Results for crystals of space group I4/mmm: minimum direct gaps

For 11 crystals of space group I4/mmm, we calculated the minimum direct gaps with PBEsol, using Quantum ESPRESSO. The results are collected in the following table. All calculations start from structures relaxed beforehand with PBE. The mean atomic mass in the table is not a calculated result. It follows directly from the formula.

```
crystal    mean atomic mass (u)  minimum direct gap (eV)
NaLi2F3                    15.6                     7.16
Na4LiF5                    19.4                     5.97
Na4LiBr5                   49.8                     3.92
ZnPb2F6                    66.0                     3.91
Rb3Na2Br5                  70.2                     3.70
Na4LiH5                    10.4                     3.69
Sr3Zr2O7                   46.4                     3.35
Ba2GeO4                    58.8                     2.54
Ba4PbO5                    83.7                     1.18
YSc2InN4                   43.7                     0.65
Sc3Ga2N5                   34.4                     0.20
```

There is no clear connection between the mean atomic mass and the minimum direct gap of these crystals. NaLi2F3 has the largest minimum direct gap of all entries (7.16 eV), while Sc3Ga2N5 has the smallest (0.20 eV).